The Young's modulus, volume per atom, basal-plane lattice thermal conductivity at 300 K and elastic constant C12 of 12 crystals of space group R3m were determined by PBEsol calculations in the unnamed code and are presented below.

\begin{tabular}{lrrrr}
\hline
crystal & Young's modulus (GPa) & volume per atom (Å³) & basal-plane lattice thermal conductivity at 300 K (W/(m K)) & C12 (GPa) \\
\hline
Hg5Se4S & 39.57 & 28.130 & 1 & 42.75 \\
ZnCd4Te3Se2 & 42.82 & 30.411 & 4 & 34.69 \\
Cd5Te2Se2S & 39.78 & 29.712 & 4 & 37.51 \\
In5Sb3P2 & 58.39 & 30.791 & 9 & 35.10 \\
In5Sb4As & 54.59 & 33.313 & 9 & 31.07 \\
In4SbAs2P & 63.70 & 29.004 & 11 & 37.98 \\
AlGaIn2Sb4 & 60.61 & 31.694 & 12 & 31.91 \\
Ga7Sb2As2P3 & 102.18 & 23.133 & 17 & 39.54 \\
Al7Sb2As2P3 & 95.55 & 23.437 & 24 & 44.17 \\
AlGa4Sb5 & 77.27 & 28.660 & 28 & 31.66 \\
Ga2In5N7 & 156.38 & 14.310 & 53 & 99.95 \\
B7Sb2As2P3 & 278.54 & 13.859 & 202 & 55.75 \\
\hline
\end{tabular}

The highest basal-plane lattice thermal conductivity at 300 K in the table, 202 W/(m K), belongs to B7Sb2As2P3, and the lowest, 1 W/(m K), to Hg5Se4S. A higher Young's modulus is, for the most part, accompanied by a higher basal-plane lattice thermal conductivity at 300 K. This tendency is not without exceptions. Although Ga7Sb2As2P3 has the higher Young's modulus (102.18 GPa against 77.27 GPa for AlGa4Sb5), its basal-plane lattice thermal conductivity at 300 K of 17 W/(m K) is lower than that of AlGa4Sb5, 28 W/(m K). Substitution down a single group, as in B7Sb2As2P3 202 W/(m K), Al7Sb2As2P3 24 W/(m K), Ga7Sb2As2P3 17 W/(m K), lowers the basal-plane lattice thermal conductivity at 300 K at each step.